Calculations with PBEsol in GPAW 26.7.0 give the mean nearest-neighbour distance, work function and density of states near the Fermi level of 15 single layers that contain sulfur. The table collects the results.

```
crystal	mean nearest-neighbour distance (Å)	work function (eV)	DOS within 0.2 eV of the Fermi level (states/eV per atom)
Nb3Se4S2	2.51	5.06	0.604
NbTeS	2.56	5.10	1.131
TiVSe2S2	2.40	5.32	0.567
MoSnSe2S2	2.47	5.40	0.606
VSnSe3S	2.45	5.41	0.420
HfNbS4	2.48	5.45	0.365
Nb3SnS8	2.47	5.46	0.493
WSnS4	2.43	5.55	0.286
Ti2SeS3	2.42	5.61	0.188
CrS2	2.32	5.74	0.927
ZrVS4	2.41	5.78	0.532
HfGe3Se6S2	2.53	5.84	0.272
Zr2Sn2Se7S	2.63	5.87	0.194
Hf2VSnS8	2.46	5.92	0.330
Ti2Sn2SeS7	2.46	6.10	0.160
```

Of all entries, Ti2Sn2SeS7 has the largest work function (6.10 eV). At the other end stands Nb3Se4S2, with 5.06 eV. An inverse trend is visible. Crystals with a larger work function mostly show a lower density of states near the Fermi level. CrS2 is an exception. Its work function is larger than that of VSnSe3S (5.74 eV against 5.41 eV). Yet its density of states near the Fermi level, 0.927 states/eV per atom, is higher than that of VSnSe3S, 0.420 states/eV per atom. The mean work function is 5.27 eV among the 4 crystals that contain niobium. It is 5.69 eV among all other entries.